### Calculated density of states near the Fermi level and work function of films with (010) faces

Listed here are the density of states near the Fermi level and work function of 11 films with (010) faces, as obtained from PBEsol calculations run in VASP.

| crystal | crystal structure | film | DOS within 0.2 eV of the Fermi level (states/eV per atom) | work function (eV) |
|---|---|---|---|---|
| CuSe2(010) | Pnnm | 15.3 Å | 0.519 | 5.05 |
| SiC3N4(010) | – | 11 Å, Si at the surface | 0.232 | 5.29 |
| ReSb4(010) | P-1 | 12.9 Å | 0.509 | 4.52 |
| VW2Si6(010) | C2/m | 9.0 Å | 0.648 | 4.36 |
| HfVO4(010) | Cmmm | 6.6 Å | 0.302 | 5.06 |
| TiW4(010) | Fmmm | 6.7 Å | 1.085 | 4.89 |
| TiAl(010) | C2/m | 10.2 Å | 0.751 | 3.48 |
| CsRb3K2(010) | – | 13 Å, K at the surface | 0.989 | 2.32 |
| ZrHfN2(010) | C2/m | 4.7 Å | 0.650 | 3.74 |
| PtGe(010) | – | 7 Å, Pt at the surface | 0.425 | 4.79 |
| Au3Pt(010) | C2/m | 7.1 Å | 0.406 | 5.16 |

The density of states near the Fermi level ranges from 0.232 states/eV per atom for SiC3N4(010) to 1.085 states/eV per atom for TiW4(010). If one sorts the crystals by work function, the density of states near the Fermi level mostly moves the other way: a larger work function tends to come with a lower density of states near the Fermi level. Compare TiW4(010) with VW2Si6(010). The work function of TiW4(010) is larger (4.89 eV against 4.36 eV), while its density of states near the Fermi level is higher (1.085 states/eV per atom against 0.648 states/eV per atom), contrary to the tendency.